**Crystals of space group C2/m: mean nearest-neighbour distance, density and minimum direct gap**

For 18 crystals of space group C2/m we have calculated the mean nearest-neighbour distance, density and minimum direct gap with HSE06, using the unnamed plane-wave code, and the results are collected in the following table.

| crystal | mean nearest-neighbour distance (Å) | density (g/cm³) | minimum direct gap (eV) |
|---|---|---|---|
| Ba2SrCaLi4Bi4 | 3.0556 | 5.8 | 1.1 |
| CdPb5S6 | 2.8282 | 7.2 | 1.4 |
| Mg6Se5S | 2.6742 | 4.0 | 2.9 |
| Mg5CdS6 | 2.5881 | 3.3 | 3.1 |
| Y2Sc2InN5 | 2.2729 | 5.8 | 2.2 |
| Y3Sc2AlN6 | 2.2268 | 5.2 | 1.3 |
| Ba2TaBiO6 | 2.1670 | 8.1 | 3.6 |
| Ba2Sn3O8 | 2.1372 | 6.0 | 4.4 |
| MgBi2O6 | 2.0142 | 7.3 | 1.6 |
| Ba2Cu2O3 | 1.9952 | 5.0 | 3.7 |
| Ti3Pb2O8 | 1.9870 | 6.2 | 3.3 |
| BaW2O6 | 1.9800 | 7.4 | 2.6 |
| Ga2O3 | 1.8627 | 5.9 | 4.2 |
| Lu2Si2O7 | 1.7321 | 6.2 | 6.5 |
| CaC2 | 1.6836 | 2.2 | 4.1 |
| MgP2O6 | 1.5733 | 2.9 | 7.4 |
| Mg2ZnC3N6 | 1.4639 | 3.0 | 4.6 |
| Y2C3N6 | 1.4197 | 3.5 | 3.8 |

The minimum direct gap ranges from 1.1 eV for Ba2SrCaLi4Bi4 up to 7.4 eV for MgP2O6. The table suggests that the minimum direct gap generally runs against the mean nearest-neighbour distance: crystals whose mean nearest-neighbour distance is larger mostly have a minimum direct gap that is smaller. Looking closely, Mg5CdS6 and MgBi2O6 do not fit the pattern. The mean nearest-neighbour distance is 2.5881 Å for Mg5CdS6 and 2.0142 Å for MgBi2O6, while the minimum direct gap is 3.1 eV for Mg5CdS6 and 1.6 eV for MgBi2O6, so the minimum direct gap of Mg5CdS6 is larger. Splitting the table into the 3 crystals that contain bismuth and those that do not, we find mean values of the minimum direct gap of 2.1 eV and 3.7 eV respectively.